The table below lists the mean nearest-neighbour distance, work function, surface energy and density of states near the Fermi level of 16 films that contain niobium. All values were calculated with PBEsol in the unnamed code.

```
crystal        crystal structure    film  mean nearest-neighbour distance (Å)  work function (eV)  surface energy (J/m²)  DOS within 0.2 eV of the Fermi level (states/eV per atom)
NbB2(10-11)               P6/mmm  12.5 Å                                1.967                 4.4                    2.1                                                       0.26
NbB(001)                    Cmcm   9.5 Å                                2.064                 3.5                    3.6                                                       0.30
Nb4O5(001)              P4_2/nmc   9.6 Å                                2.046                 4.1                    2.1                                                       0.36
TiNbCN(010)                 C2/m   4.6 Å                                2.094                 3.9                    3.3                                                       0.46
TiNbGe4(110)                F222   6.5 Å                                2.523                 4.4                    1.6                                                       0.55
NbN(11-20)               WC type   8.8 Å                                2.142                 4.1                    3.2                                                       0.56
NbO(110)                   Pm-3m  13.8 Å                                2.068                 3.4                    2.4                                                       0.57
Nb2N(10-10)                P-31m  18.2 Å                                2.119                 3.9                    3.0                                                       0.57
Nb2AlC(10-10)           P6_3/mmc  10.7 Å                                2.300                 4.1                    3.1                                                       0.58
NbGe2(11-20)              P6_222   3.3 Å                                2.494                 4.3                    1.7                                                       0.62
Nb4C3(11-20)                R-3m   4.7 Å                                2.065                 3.8                    3.4                                                       0.80
Nb2V2CN3(100)               Imm2   4.3 Å                                1.996                 4.0                    3.2                                                       0.95
Nb8Au(110)                I4/mmm  20.5 Å                                2.788                 4.6                    2.7                                                       1.02
TiNb2Mo3(110)             P4/mmm   9.0 Å                                2.661                 4.6                    2.6                                                       1.04
Nb8In(100)                I4/mmm  14.7 Å                                2.771                 4.0                    2.7                                                       1.13
Nb2Au3(110)               I4/mmm   4.1 Å                                2.744                 4.5                    1.9                                                       1.25
```

There is a tendency in the table: where the mean nearest-neighbour distance is larger, the density of states near the Fermi level is usually higher as well. It is a tendency, not a strict law, so some crystals may not follow it. TiNbGe4(110) does not follow this pattern. Its mean nearest-neighbour distance of 2.523 Å is larger than the 1.996 Å of Nb2V2CN3(100), yet its density of states near the Fermi level, 0.55 states/eV per atom, is lower than that of Nb2V2CN3(100) (0.95 states/eV per atom).

The crystal with the highest density of states near the Fermi level is Nb2Au3(110) (1.25 states/eV per atom), and the one with the lowest density of states near the Fermi level is NbB2(10-11) (0.26 states/eV per atom). NbB2(10-11) and Nb2V2CN3(100) have nearly the same mean nearest-neighbour distance, 1.967 Å and 1.996 Å, but their density of states near the Fermi level differs clearly: 0.26 states/eV per atom against 0.95 states/eV per atom.